Listed below are the ionisation energy, band gap and electron affinity of 20 films that contain sulfur, as calculated with LDA in SIESTA. These calculations start from structures that had already been relaxed with PBEsol.

| crystal | crystal structure | film | ionisation energy (eV) | band gap (eV) | electron affinity (eV) |
|---|---|---|---|---|---|
| Zn2SeS(11-20) | R3m | 7.8 Å | 6.0 | 2.46 | 3.5 |
| HgS(10-10) | P6_3mc | 7.2 Å | 5.0 | 0.20 | 4.8 |
| Zn2TeS(11-20) | R3m | 4.0 Å | 6.0 | 3.01 | 3.0 |
| LiGaS2(100) | Pmn2_1 | 17.1 Å | 6.0 | 2.03 | 4.0 |
| Pb2SeS(110) | P4/mmm | 9.0 Å | 4.6 | 0.62 | 4.0 |
| ZnHgS2(11-20) | P3m1 | 3.9 Å | 6.1 | 2.60 | 3.5 |
| Li2ScBiS4(010) | C2/m | 5.7 Å | 4.9 | 0.60 | 4.3 |
| MgZn2S3(11-20) | P3m1 | 3.9 Å | 6.2 | 3.24 | 3.0 |
| Pb5SeS4(11-20) | R-3m | 8.4 Å | 4.7 | 1.12 | 3.6 |
| WPbS4(001) | I4_1/a | 3.9 Å | 5.9 | 0.98 | 5.0 |
| Zn5Se2S3(11-20) | R3m | 5.8 Å | 6.1 | 2.75 | 3.4 |
| Hg4TeSeS2(010) | Cm | 10.8 Å | 5.3 | 0.68 | 4.6 |
| Ge2TeS(010) | Cm | 9.9 Å | 4.9 | 0.57 | 4.3 |
| Na3LiS4(11-20) | P-6m2 | 10.8 Å | 4.2 | 1.00 | 3.2 |
| LiNbS3(11-20) | R-3 | 9.2 Å | 6.4 | 0.77 | 5.6 |
| Zn3BeSeS3(11-20) | R3m | 5.6 Å | 6.1 | 2.22 | 3.9 |
| NaLiS2(010) | C2/m | 4.6 Å | 5.2 | 1.77 | 3.5 |
| BiS2(001) | C2/m | 22.0 Å | 5.0 | 0.94 | 4.0 |
| CdHgTeS(11-20) | R3m | 6.6 Å | 5.6 | 1.22 | 4.3 |
| AgBi2S3Cl(010) | P2_1/m | 7.9 Å | 5.3 | 0.90 | 4.4 |

The largest band gap in the table belongs to MgZn2S3(11-20), at 3.24 eV, and the smallest to HgS(10-10), at 0.20 eV. Sorting by electron affinity brings out a trend: the band gap is mostly smaller where the electron affinity is larger, even if not in every case. Against this tendency, WPbS4(001) has a larger electron affinity than Pb2SeS(110) (5.0 eV against 4.0 eV) but a larger band gap (0.98 eV against 0.62 eV). Of the entries, 6 contain zinc. Their mean band gap is 2.71 eV, while the remaining crystals average 0.96 eV.